# Calculated elastic constant C44, Debye temperature and lattice parameter a for crystals of space group P-42m that contain sulfur

This brief covers 6 crystals of space group P-42m that contain sulfur. Their elastic constant C44, Debye temperature and lattice parameter a were calculated with PET-OMat-S+D3(BJ), run in UPET. The mean atomic mass column follows directly from each formula and was not calculated. Calculations of this kind do not show whether all of these crystals can be made, and some exist only on paper.

```
crystal	C44 (GPa)	elastic Debye temperature (K)	a (Å)	mean atomic mass (u)
Mg4Te2SeS	18	217.59	6.101	58
Cd4Te2SeS	17	162.64	6.267	102
Zn4Te2SeS	32	246.11	5.819	78
Zn4TeSe2S	38	265.37	5.699	72
Ga5CuS8	42	352.52	5.166	48
Cd4TeSe2S	20	169.51	6.156	96
```

- Where the elastic constant C44 is higher, the Debye temperature is mostly higher too.
- Compare Cd4TeSe2S with Mg4Te2SeS: the elastic constant C44 is 20 GPa against 18 GPa, so higher for Cd4TeSe2S, while the Debye temperature of Cd4TeSe2S is lower, 169.51 K against 217.59 K.
- The highest elastic constant C44 belongs to Ga5CuS8 and the lowest elastic constant C44 to Cd4Te2SeS.